Results for selenium vacancies: maximum gap near the Fermi level and outward shift of the neighbours

Listed below are the calculated maximum gap near the Fermi level and outward shift of the neighbours of 11 selenium vacancies. All values come from r2SCAN+D3(BJ) calculations carried out in GPAW 26.7.0.

```
crystal      crystal structure                                       defect  max. gap near the Fermi level (eV)  mean outward shift of neighbours (Å)
Bi3SbTe4Se2                R3m   Se vacancy (site 1 of 2), cell of 29 atoms                               0.291                                  -0.1
WMoSe2S2                  P3m1   Se vacancy (site 4 of 4), cell of 35 atoms                               0.296                                   0.0
Ga2TeSe                 P6_3mc                 Se vacancy, cell of 31 atoms                               0.323                                  -0.1
GeSn2Se6                 P-31m                 Se vacancy, cell of 26 atoms                               0.386                                   0.2
W2SeS3                   P-3m1                 Se vacancy, cell of 35 atoms                               0.401                                  -0.1
HfSnSe4                  P-3m1  Se vacancy (next to 3 Sn), cell of 23 atoms                               0.430                                   0.0
W2Se3S                    C2/m   Se vacancy (site 3 of 3), cell of 23 atoms                               0.502                                  -0.1
Ga4Se3S                   P3m1   Se vacancy (site 1 of 3), cell of 31 atoms                               0.505                                  -0.2
In4Se3S                   P3m1   Se vacancy (site 3 of 3), cell of 31 atoms                               0.621                                  -0.3
HfSeS                       Cm   Se vacancy (site 3 of 3), cell of 26 atoms                               1.339                                   0.3
SiSe2                   P2_1/c   Se vacancy (site 4 of 4), cell of 23 atoms                               2.385                                   0.0
```

The maximum gap near the Fermi level is largest for the Se vacancy in SiSe2, at 2.385 eV, and smallest for the Se vacancy in Bi3SbTe4Se2, at 0.291 eV. No clear connection between the maximum gap near the Fermi level and the outward shift of the neighbours can be seen among these crystals.